Crystals of four elements: minimum direct gaps

These are calculated values, not measured ones: minimum direct gaps for 9 crystals of four elements, computed with HSE06@PBE using GPAW. These runs start from structures that had already been relaxed with PBE. The mean atomic mass is not a calculated result. It follows directly from the chemical formula.

| crystal | mean atomic mass (u) | minimum direct gap (eV) |
|---|---|---|
| NaLiCl2O8 (Amm2) | 19.1 | 7.8 |
| Si2GeSn3O12 (P2) | 37.6 | 3.7 |
| Sr2MgWO6 (I4/m) | 47.9 | 4.8 |
| NaLiTa2O6 (R32) | 48.8 | 4.8 |
| CsRbPtCl6 (F-43m) | 69.6 | 3.4 |
| Zn3HgSe2S2 (Pmm2) | 77.3 | 1.5 |
| Cs2InAuCl6 (Pmn2_1) | 79.0 | 2.0 |
| Al3GaIn2Sb6 (Cm) | 92.6 | 0.8 |
| Cs3La3Si2Br4 (Cc) | 99.3 | 1.2 |

NaLiCl2O8 has the largest minimum direct gap in the table at 7.8 eV, and Al3GaIn2Sb6 the smallest minimum direct gap at 0.8 eV. There is a tendency for the minimum direct gap to be smaller where the mean atomic mass is higher. Compare NaLiTa2O6 with Si2GeSn3O12: at 48.8 u against 37.6 u, the mean atomic mass of NaLiTa2O6 is higher, while its minimum direct gap of 4.8 eV is larger than the 3.7 eV of Si2GeSn3O12. Split the table into the 4 crystals that contain oxygen and the others: the mean minimum direct gap is 5.3 eV for the first group and 1.8 eV for the second.